The table covers 16 crystals that contain carbon. Its columns give the effective hole mass and shear modulus. Every value comes from a calculation with PBE in CP2K.

| crystal | structure | hole mass (mₑ) | shear modulus (GPa) |
|---|---|---|---|
| LiCSN | P6_3mc | 1.698 | 5.28 |
| KYC4 | C2/m | 2.360 | 19.30 |
| Hf3SnC4 | P-43m | 1.003 | 44.54 |
| VGaC2 | R3m | 0.943 | 64.22 |
| TaGaC2 | R3m | 1.677 | 65.23 |
| HfSn3C4 | P-43m | 0.734 | 65.99 |
| TiSiC2 | R3m | 1.423 | 70.81 |
| Sn2PbC3 | P3m1 | 0.094 | 76.95 |
| SnC | zinc blende | 0.231 | 87.25 |
| TiSi2C3 | I-4m2 | 0.729 | 88.40 |
| Ge2PbC3 | P3m1 | 0.276 | 100.22 |
| SiSn3C4 | P-43m | 0.515 | 102.91 |
| SiSnC2 | P3m1 | 0.500 | 117.97 |
| Si4SnC5 | R3m | 0.623 | 155.69 |
| GeSiC2 | P-4m2 | 0.420 | 167.50 |
| SnC7 | P-43m | 0.368 | 215.92 |

The effective hole mass tends to fall as the shear modulus rises. It is mostly smaller where the shear modulus is higher. Check Si4SnC5 and Sn2PbC3 for yourself. Si4SnC5 has the higher shear modulus (155.69 GPa, against 76.95 GPa for Sn2PbC3), yet its effective hole mass (0.623 mₑ) is larger than that of Sn2PbC3 (0.094 mₑ). Compare TaGaC2 and HfSn3C4. Their shear modulus is close, at 65.23 GPa and 65.99 GPa. Their effective hole mass is far apart, at 1.677 mₑ and 0.734 mₑ. 8 crystals in the table contain tin. Their mean effective hole mass is 0.508 mₑ. The others average 1.191 mₑ.